Crystals that contain lithium compared by elastic constant C33 and effective electron mass

Using Quantum ESPRESSO 7.5 with PBEsol, we obtained the elastic constant C33 and effective electron mass of 11 crystals that contain lithium, listed in the table below.

| crystal | C33 (GPa) | electron mass (mₑ) |
|---|---|---|
| Li2NbBiO6 (R-3) | 205.23 | 0.71 |
| Li2ZrN2 (P-3m1) | 204.83 | 0.71 |
| LiInO2 (R-3m) | 144.70 | 0.33 |
| Li3P (P6_3/mmc) | 106.35 | 0.29 |
| LiBiO3 (R-3) | 81.15 | 0.35 |
| LiTaTe2 (P6_3/mmc) | 77.06 | 0.40 |
| Li3BiO4 (I-42m) | 73.70 | 0.47 |
| NaLiCl2 (P4/mmm) | 60.31 | 0.42 |
| LiIO3 (P6_3) | 58.91 | 0.74 |
| LiNbS3 (R-3) | 58.49 | 0.84 |
| Li2ZnSnS4 (I-42m) | 56.89 | 0.25 |

LiNbS3 reaches the largest effective electron mass in the table (0.84 mₑ), while Li2ZnSnS4 has the smallest (0.25 mₑ). Across the table, the effective electron mass and the elastic constant C33 vary without a clear connection.